The table below lists the effective electron mass, minimum direct gap and volume per atom of 9 crystals that contain oxygen, calculated with r2SCAN in VASP 6.6.1.

```
crystal,structure,electron mass (mₑ),minimum direct gap (eV),volume per atom (Å³)
HfSiO4,Fmmm,0.76,4.8,23.35
SiGeO4,P321,0.57,4.6,16.71
K2PO3F,Pnma,0.53,5.4,16.08
KLaHfO4,P4/nmm,1.11,4.0,15.63
BaCaZrHfO6,Pm,0.66,4.3,14.10
La4LuSc3O12,P-1,1.44,4.4,13.72
SrLiZrNbO6,F-43m,0.51,2.9,13.27
Na2NiO2,Immm,1.33,1.7,12.12
SrCaTi2O6,I4mm,0.64,2.4,11.83
```

The minimum direct gap ranges from 1.7 eV for Na2NiO2 to 5.4 eV for K2PO3F. As a rule, though not without exceptions, a larger minimum direct gap is accompanied by a larger volume per atom. A counterexample is provided by La4LuSc3O12 and KLaHfO4. The former has the larger minimum direct gap, 4.4 eV as opposed to 4.0 eV, but the smaller volume per atom, 13.72 Å³ as opposed to 15.63 Å³.